# Crystals that contain arsenic: elastic constant C11, density, volume per atom and band gap

The table lists the elastic constant C11, density, volume per atom and band gap of 10 crystals that contain arsenic, calculated with r2SCAN in VASP 6.6.1.

```
crystal              C11 (GPa)  density (g/cm³)  volume per atom (Å³)  band gap (eV)
Fe3As (Cu3Au type)       216.0            7.909                12.726            0.0
TiAs (P6_3/mmc)          202.7            5.893                17.300            0.0
Al3AsPN (P3m1)           152.8            3.171                17.527            0.0
Ga5BAs6 (P3m1)           146.7            5.260                21.282            0.2
Al3CuAs2Se2 (P-4m2)      137.7            4.223                22.228            1.4
Ga4SbAs3 (P6_3mc)        128.5            5.358                24.227            0.5
KMg4As2P (P4/mmm)         93.4            2.667                24.682            1.5
SrCd2As2 (P-3m1)         105.9            5.914                25.959            0.7
KSn2AsBr2 (P-6m2)         39.5            4.538                31.179            0.0
Sr3AsBr3 (Pm-3m)          79.5            3.915                34.990            1.9
```

Compared pair by pair, the crystal whose volume per atom is larger usually has the lower elastic constant C11. SrCd2As2 and KMg4As2P run counter to this tendency. The volume per atom of SrCd2As2 (25.959 Å³) exceeds that of KMg4As2P (24.682 Å³), whereas the elastic constant C11 of SrCd2As2 (105.9 GPa) is higher than that of KMg4As2P (93.4 GPa). Of all entries, Fe3As has the highest elastic constant C11 (216.0 GPa) and KSn2AsBr2 the lowest elastic constant C11 (39.5 GPa). These results say nothing about whether each crystal can actually be made, and some are known only from calculations.